Calculations with PBEsol in VASP 6.6.1 gave the band gap, mean nearest-neighbour distance, electron affinity and ionisation energy shown below for 16 films that contain cadmium.

```
crystal          crystal structure                     film  band gap (eV)  mean nearest-neighbour distance (Å)  electron affinity (eV)  ionisation energy (eV)
CdO(110)               zinc blende                   10.7 Å           0.43                                 2.15                    5.38                    5.81
Sr3Cd2S5(001)                    –  15 Å, Cd at the surface           0.44                                 2.79                    5.62                    6.05
Sr2Cd3O5(001)                    –  12 Å, Sr at the surface           0.54                                 2.35                    2.33                    2.88
KCdSb(100)                  P4/nmm                    4.8 Å           0.56                                 3.03                    2.38                    2.94
CdSiCS(11-20)                 P3m1                   10.0 Å           0.85                                 2.04                    3.99                    4.84
Cd3Se2S(11-20)               P-3m1                    3.9 Å           0.91                                 2.53                    4.33                    5.24
Cd4Se3S(10-10)                   –   15 Å, S at the surface           1.06                                 2.56                    4.73                    5.79
MgCd2O3(11-20)                P3m1                    6.9 Å           1.10                                 2.02                    4.61                    5.71
CdSe(110)              zinc blende                   10.8 Å           1.21                                 2.60                    4.46                    5.67
CdTe(10-10)                      –  12 Å, Te at the surface           1.23                                 2.77                    4.05                    5.28
CdHgTeS(11-20)                P3m1                    6.6 Å           1.35                                 2.55                    4.22                    5.58
Cd4HgTe5(11-20)                R3m                    4.6 Å           1.81                                 2.74                    3.48                    5.29
MgCdTe2(110)                 I-42d                    9.1 Å           1.98                                 2.75                    3.64                    5.61
CdSeO4(100)                 Pmn2_1                   13.1 Å           2.03                                 1.76                    5.90                    7.93
Cd5TeS4(11-20)                 R3m                    4.2 Å           2.08                                 2.48                    3.74                    5.82
Mg4CdS5(100)                 I-4m2                    6.0 Å           2.59                                 2.40                    3.40                    6.00
```

No clear relation between the mean nearest-neighbour distance and the electron affinity is apparent in these data.